We calculate the product of resistivity and mean free path, lattice parameter a and Drude plasma energy of 15 crystals with the antifluorite structure with r2SCAN, using the unnamed code, and collect the results in the table below.

```
crystal  resistivity × mean free path (×10⁻¹⁶ Ω m²)   a (Å)  Drude plasma energy (eV)
In2Au                                         11.08  6.5661                       7.6
Ga2Au                                         10.52  6.1015                       7.7
In2Cd                                         10.23  6.8717                       8.0
Mg2Cd                                         10.11  6.7028                       7.3
Rh2P                                           9.69  5.5068                       6.8
In2Pt                                          9.58  6.4040                       7.9
Mg2Sb                                          9.51  6.8644                       6.4
Mg2Zn                                          9.28  6.4142                       7.5
Al2Cu                                          9.23  5.7348                       8.1
Ir2P                                           9.21  5.5480                       7.9
Zn2Au                                          8.29  6.0202                       8.8
Al2Pt                                          8.22  5.9041                       8.2
Ga2Pt                                          8.12  5.9345                       8.5
Ir2N                                           6.95  5.3332                       6.9
Ir2B                                           3.58  5.3014                      10.5
```

Of all crystals listed, In2Cd shows the largest lattice parameter a, at 6.8717 Å, while Ir2B shows the smallest, at 5.3014 Å. The data show a broad trend in which the lattice parameter a is larger where the product of resistivity and mean free path is larger. Compared with Mg2Sb, Ga2Au has a larger product of resistivity and mean free path (10.52 ×10⁻¹⁶ Ω m² against 9.51 ×10⁻¹⁶ Ω m²) but a smaller lattice parameter a (6.1015 Å against 6.8644 Å), contrary to the trend. The lattice parameter a separates Rh2P (5.5068 Å) clearly from Mg2Sb (6.8644 Å), even though their values of product of resistivity and mean free path are nearly equal at 9.69 ×10⁻¹⁶ Ω m² and 9.51 ×10⁻¹⁶ Ω m².